Here we turn to 6 crystals of space group P-43m. Their minimum direct gap, lattice parameter a, maximum zone-centre phonon frequency without LO shift and electronic permittivity, as listed in the table, come from calculations with r2SCAN+D4 performed in the unnamed code.

```
crystal  minimum direct gap (eV)  a (Å)  max. phonon at Γ, no LO shift (cm⁻¹)  electronic relative permittivity
CuBC4N4                    3.612   5.37                                  2320                             3.140
Al3BN4                     3.977   4.18                                   791                             4.478
Zn4SeS3                    2.446   5.44                                   317                             5.666
Cd4SeS3                    1.406   5.92                                   281                             5.752
Al3BP4                     1.533   5.24                                   578                             8.329
Al3BAs4                    1.444   5.45                                   527                             9.336
```

No crystal in the table exceeds Al3BAs4 in electronic permittivity (9.336), and none falls below CuBC4N4 (3.140). Crystals with a higher electronic permittivity tend to have a smaller minimum direct gap. A comparison of Al3BN4 with CuBC4N4 runs the other way. With 4.478 against 3.140, the electronic permittivity of Al3BN4 is higher, while its minimum direct gap, 3.977 eV against 3.612 eV, is larger. Similar as they are in electronic permittivity (5.666 for Zn4SeS3, 5.752 for Cd4SeS3), these two crystals are far apart in minimum direct gap (2.446 eV and 1.406 eV).